This table summarizes mean nearest-neighbour distance and band gap of 6 sheets that contain carbon, as computed at the r2SCAN+rVV10 level with VASP.

```json
[
  {"crystal": "Si4Ge2SnC3", "form": "single layer", "mean nearest-neighbour distance (Å)": 2.03, "band gap (eV)": 0.0},
  {"crystal": "CoC2S2N2", "form": "2 layers", "mean nearest-neighbour distance (Å)": 1.40, "band gap (eV)": 0.1},
  {"crystal": "Sc2CCl2", "form": "2 layers", "mean nearest-neighbour distance (Å)": 2.44, "band gap (eV)": 1.1},
  {"crystal": "YCI", "form": "2 layers", "mean nearest-neighbour distance (Å)": 2.25, "band gap (eV)": 0.0},
  {"crystal": "Ti2Te2C", "form": "2 layers", "mean nearest-neighbour distance (Å)": 2.38, "band gap (eV)": 0.0},
  {"crystal": "SiC", "form": "3 layers", "mean nearest-neighbour distance (Å)": 1.78, "band gap (eV)": 2.2}
]
```

We see no systematic dependence of mean nearest-neighbour distance on band gap here. The largest mean nearest-neighbour distance in the table belongs to Sc2CCl2 (2.44 Å), the smallest to CoC2S2N2 (1.40 Å).